The table lists band gaps for 14 crystals that contain oxygen, calculated with AM05 in SIESTA. Before these runs, all structures were relaxed using r2SCAN. Unlike the other columns, the mean atomic mass needs no calculation: the formula fixes it.

| crystal | structure | mean atomic mass (u) | band gap (eV) |
|---|---|---|---|
| LiLaV2O7 | I-4m2 | 32.70 | 0.268 |
| BaCaTi2O6 | Amm2 | 36.91 | 2.020 |
| Mg2GaIn3O8 | R-3m | 42.20 | 2.006 |
| GeSnO4 | I-4m2 | 42.56 | 1.107 |
| TiSbO3 | R3m | 43.52 | 0.000 |
| Zr3N2O3 | Cmc2_1 | 43.71 | 2.725 |
| La2ScAlO6 | P4/mmm | 44.58 | 2.869 |
| Sr2ZrSnO6 | I4/m | 48.12 | 3.951 |
| Ba2ZnGe2O7 | P-42_1m | 49.77 | 3.387 |
| CsLuTi2O6 | Amm2 | 49.96 | 2.421 |
| La2WO6 | P2_12_12_1 | 61.96 | 3.308 |
| Ta2O5 | C2/c | 63.13 | 3.070 |
| ZnPt3O6 | Cmmm | 74.66 | 0.254 |
| LuNbPb2O6 | P4/mmm | 77.83 | 0.539 |

In this set, the mean atomic mass does not follow the band gap in any clear way. Of all entries, Sr2ZrSnO6 has the largest band gap at 3.951 eV, while TiSbO3 has the smallest at 0.000 eV. Caveat: the calculations say nothing on whether all these crystals can be made, and some are paper crystals only.